# Defect formation energy and gap between filled and empty levels of point defects in crystals that contain selenium

We use Quantum ESPRESSO 7.5 with PBEsol to calculate the defect formation energy and gap between filled and empty levels of 11 point defects in crystals that contain selenium. The table shows the results.

| crystal | crystal structure | defect | defect formation energy (eV) | gap between filled and empty levels (eV) |
|---|---|---|---|---|
| Zn6SeS5 | P3m1 | S vacancy (site 4 of 5), cell of 35 atoms | 3.804 | 1.43 |
| ZnCdHgSe3 | Imm2 | Cd vacancy, cell of 29 atoms | 2.857 | 0.00 |
| CsYCdSe3 | Cmcm | Se vacancy (4-fold site), cell of 35 atoms | 2.375 | 1.71 |
| Sn3TeSe2 | P-3m1 | Sn-on-Te antisite, cell of 24 atoms | 1.393 | 0.00 |
| HgSe | I-4m2 | H interstitial, −0.75% biaxial strain in the (001) plane, cell of 33 atoms | 0.824 | 0.00 |
| Ag2WGeSe6 | R3 | Ag vacancy (site 2 of 2), cell of 29 atoms | 0.668 | 0.00 |
| Zn3BeSeS3 | P3m1 | Se-on-S antisite (site 2 of 3), cell of 32 atoms | 0.461 | 1.97 |
| InSbTe2Se | – | Te-on-Se antisite, sheet, cell of 35 atoms | 0.407 | 0.42 |
| Cd2SeS | P4/mmm | Se-on-S antisite, cell of 32 atoms | 0.106 | 0.00 |
| Ge3Sn2Te2Se3 | Cm | Sn-on-Ge antisite (site 1 of 3), cell of 30 atoms | −0.312 | 0.16 |
| Zn2SeS | R3m | S-on-Se antisite, cell of 28 atoms | −0.357 | 1.49 |

Sorting the crystals by gap between filled and empty levels does not bring the defect formation energy into any clear order. The S vacancy in Zn6SeS5 has the highest defect formation energy in the table (3.804 eV), and the S-on-Se antisite in Zn2SeS has the lowest defect formation energy (−0.357 eV).

These energies describe neutral defects, with atoms exchanged with the pure elements.